Using vdW-DF-cx within SIESTA 5.4.2, we calculated the minimum direct gap, formation energy and volume per atom of 13 crystals that contain zirconium. The results are collected in the table. Unlike the other columns, the mean atomic mass is determined by the formula alone and not by the calculations.

| crystal | structure | minimum direct gap (eV) | formation energy (eV/atom) | volume per atom (Å³) | mean atomic mass (u) |
|---|---|---|---|---|---|
| ZrTiO4 | P-4m2 | 2.4 | -3.41 | 10.5 | 33.8 |
| ZrGeO4 | P-4m2 | 0.8 | -2.49 | 10.7 | 38.0 |
| ZrHfO4 | I4_1/a | 4.2 | -3.71 | 11.1 | 55.6 |
| ZrHfO4 | P-4m2 | 4.2 | -3.71 | 11.1 | 55.6 |
| ZrHfO4 | P2_1/c | 3.6 | -3.66 | 12.7 | 55.6 |
| ZrTiPb2O6 | P4mm | 2.7 | -2.65 | 13.6 | 64.9 |
| ZrBN2Cl | I-4m2 | 2.7 | -1.45 | 13.7 | 33.1 |
| ZrSn2Pb3O9 | Pmm2 | 1.7 | -1.97 | 14.3 | 72.9 |
| Ba2ZrPbO6 | P4/mmm | 1.4 | -2.76 | 15.4 | 66.9 |
| LiZrAlPd | F-43m | 0.9 | -0.61 | 15.9 | 57.9 |
| ZrPtSi | half-Heusler | 1.8 | -1.03 | 18.9 | 104.8 |
| ZrPCl | P-4m2 | 0.7 | -1.03 | 21.2 | 52.5 |
| ZrCl4 | P2/c | 3.5 | -2.12 | 27.2 | 46.6 |

The mean formation energy is -3.04 eV/atom for the 8 crystals that contain oxygen and -1.25 eV/atom for all others. Crystals with a higher formation energy tend to have a larger volume per atom. A counterexample is given by ZrGeO4 and ZrHfO4 (P2_1/c). With a formation energy of -2.49 eV/atom, ZrGeO4 exceeds ZrHfO4 (P2_1/c) (-3.66 eV/atom) in this respect, but its volume per atom, 10.7 Å³, is smaller than the 12.7 Å³ found for ZrHfO4 (P2_1/c).